Computed lattice parameter a and effective hole mass of crystals of space group P-43m that contain selenium

For 11 crystals of space group P-43m that contain selenium we calculated the lattice parameter a and effective hole mass with r2SCAN in VASP 6.6.1, and the table collects the results. Keep in mind that the mean atomic mass comes from the formula, not from the calculations.

| crystal | a (Å) | mean atomic mass (u) | hole mass (mₑ) |
|---|---|---|---|
| Na3SrYSe4 | 6.623 | 62.38 | 1.270 |
| Na5Ag3Se4 | 6.558 | 62.87 | 0.391 |
| Zn4TeSe3 | 5.780 | 78.25 | 0.258 |
| TaCu3Se4 | 5.670 | 85.93 | 0.650 |
| Cd4TeSe3 | 6.244 | 101.77 | 0.215 |
| Cd4SeS3 | 5.947 | 78.10 | 0.316 |
| VCu3Se4 | 5.588 | 69.68 | 0.608 |
| Zn4Te3Se | 6.004 | 90.41 | 0.234 |
| MgBe3Se4 | 5.372 | 45.90 | 0.457 |
| Cd4Te3Se | 6.454 | 113.93 | 0.206 |
| NbCu3Se4 | 5.667 | 74.93 | 0.646 |

If you scan the effective hole mass column, the top value belongs to Na3SrYSe4 with 1.270 mₑ and the bottom value to Cd4Te3Se with 0.206 mₑ. Roughly speaking, the crystals with the larger effective hole mass are the ones with the lower mean atomic mass, though there are exceptions.

TaCu3Se4 and Na5Ag3Se4 go against the trend. TaCu3Se4 has the larger effective hole mass of the two (0.650 mₑ versus 0.391 mₑ), but its mean atomic mass of 85.93 u is higher than the 62.87 u we get for Na5Ag3Se4. Group the crystals into those that contain tellurium, 4 of them, and the others. The mean effective hole mass is 0.228 mₑ for the first group and 0.620 mₑ for the second.